Crystals that contain zirconium and their formation energy, Fermi velocity and density of states near the Fermi level

For 7 crystals that contain zirconium, the formation energy, Fermi velocity and density of states near the Fermi level were calculated with LDA. The calculations were run in GPAW 26.7.0, and the results are collected in the table below. Unlike the other columns, the mean atomic mass comes from the formula alone.

```
crystal,structure,formation energy (eV/atom),mean Fermi velocity (×10⁵ m/s),mean atomic mass (u),DOS within 0.2 eV of the Fermi level (states/eV per atom)
ZrHf,WC type,-0.0006,2.98,134.86,0.92
ZrAs,NiAs type,-1.1751,4.19,83.07,0.60
ZrTiGe2,Amm2,-0.6127,3.58,71.09,0.42
ZrHfB2,P4/mmm,-0.4002,6.60,72.83,0.55
ZrPt,Cmcm,-1.1000,4.33,143.15,0.44
ZrNbN2,P-6m2,-1.8491,4.41,53.04,0.37
ZrC,R-3m,0.2160,2.04,51.62,0.61
```

The formation energy ranges from −1.8491 eV/atom for ZrNbN2 to 0.2160 eV/atom for ZrC. The density of states near the Fermi level and the formation energy tend to increase together. The tendency does not hold for ZrAs and ZrTiGe2: ZrAs has the higher density of states near the Fermi level, 0.60 states/eV per atom against 0.42 states/eV per atom, but a lower formation energy, −1.1751 eV/atom against −0.6127 eV/atom.